The workflow computed volume per atom and density for 13 crystals that contain tin. It used PBE as the method and VASP as the program. The results are collected in the following table. The mean atomic mass is fixed by the composition. The calculations play no part in it.

```
crystal      structure  volume per atom (Å³)  mean atomic mass (u)  density (g/cm³)
Mo2Sn3            P4mm                 24.34                   110             7.48
CuSn5            P-6m2                 25.36                   110             7.17
Sn3As         P6_3/mmc                 25.67                   108             6.97
Mg3IrSn2        P4/mmm                 20.99                    84             6.63
Sn3PbSe4        I4/mmm                 28.43                   110             6.42
VSnTe3           P-6m2                 28.96                   110             6.33
Sn3Br           P6/mmm                 29.66                   109             6.10
SnH2             F-43m                 11.84                    40             5.64
MgSnO2           P-3m1                 12.98                    44             5.60
ZnSn2N2           Cmmm                 24.69                    66             4.45
SnSe       zinc blende                 38.99                    99             4.21
SnAs2H4N2         C2/m                 13.29                    33             4.17
Al3Sn2H3         Pm-3m                 17.84                    40             3.74
```

Crystals with a higher mean atomic mass mostly have a larger volume per atom as well. Compare Mo2Sn3 with SnSe. The mean atomic mass is 110 u for Mo2Sn3 and 99 u for SnSe, so it is higher for Mo2Sn3. The volume per atom is 24.34 Å³ for Mo2Sn3 and 38.99 Å³ for SnSe, which is smaller for Mo2Sn3. The largest volume per atom in the table is that of SnSe, 38.99 Å³. The smallest is that of SnH2, 11.84 Å³.